Results for films with (10-10) faces: density of states near the Fermi level and work function

Below are calculated values for 12 films with (10-10) faces. The table gives the density of states near the Fermi level and work function, computed with PBEsol in SIESTA. The structures used here were relaxed with PBE before these calculations were made.

| crystal | crystal structure | film | DOS within 0.2 eV of the Fermi level (states/eV per atom) | work function (eV) |
|---|---|---|---|---|
| CoRh(10-10) | R-3m | 6.1 Å | 1.641 | 4.4 |
| CoRu(10-10) | P-3m1 | 9.2 Å | 1.212 | 4.6 |
| Ru(10-10) | hcp | 11.8 Å | 1.208 | 4.7 |
| WC(10-10) | NiAs type | 5.1 Å | 0.748 | 4.6 |
| AlW2N(10-10) | P6_3/mmc | 7.4 Å | 0.612 | 3.9 |
| MoN(10-10) | P6_3/mmc | 12.4 Å | 0.532 | 4.7 |
| GePb2C(10-10) | P6_3mc | 7.1 Å | 0.493 | 4.2 |
| Al(10-10) | P6_3/mmc | 9.9 Å | 0.436 | 3.9 |
| NiPdSi(10-10) | P-62m | 10.7 Å | 0.342 | 4.7 |
| Al2Cu(10-10) | CdI2 type | 7.5 Å | 0.336 | 4.0 |
| TaSiC2(10-10) | P6_3mc | 13.9 Å | 0.313 | 3.8 |
| AgAu(10-10) | R-3m | 4.2 Å | 0.312 | 4.8 |

In this table, the work function and the density of states near the Fermi level show no clear relation. The highest density of states near the Fermi level belongs to CoRh(10-10), at 1.641 states/eV per atom. The lowest belongs to AgAu(10-10), at 0.312 states/eV per atom.